The table lists 7 crystals of space group P4/mmm with their mean nearest-neighbour distance, density, Fermi velocity and density of states near the Fermi level. All values come from PBE calculations run in Quantum ESPRESSO 7.5.

\begin{tabular}{lrrrr}
\hline
crystal & mean nearest-neighbour distance (Å) & density (g/cm³) & mean Fermi velocity (×10⁵ m/s) & DOS within 0.2 eV of the Fermi level (states/eV per atom) \\
\hline
GaBi & 3.33 & 8.68 & 9.979 & 0.49 \\
LiInSe2 & 2.74 & 5.27 & 2.902 & 0.50 \\
NiPd & 2.63 & 10.34 & 2.702 & 1.69 \\
Co2NiPt & 2.57 & 12.62 & 3.195 & 1.06 \\
AlCu2Rh & 2.55 & 8.27 & 6.304 & 0.25 \\
CoCu3 & 2.49 & 8.81 & 3.053 & 0.88 \\
InAgO & 2.31 & 7.30 & 6.633 & 0.17 \\
\hline
\end{tabular}

Put the density next to the density of states near the Fermi level. Where the density is higher, the density of states near the Fermi level is mostly higher as well. Compare AlCu2Rh with LiInSe2. The density is 8.27 g/cm³ for AlCu2Rh and 5.27 g/cm³ for LiInSe2. The density of states near the Fermi level is 0.25 states/eV per atom for AlCu2Rh and 0.50 states/eV per atom for LiInSe2. So here the trend breaks, since the density of states near the Fermi level of AlCu2Rh is lower. In the table, Co2NiPt has the highest density. That value is 12.62 g/cm³. At the other end sits LiInSe2, with 5.27 g/cm³.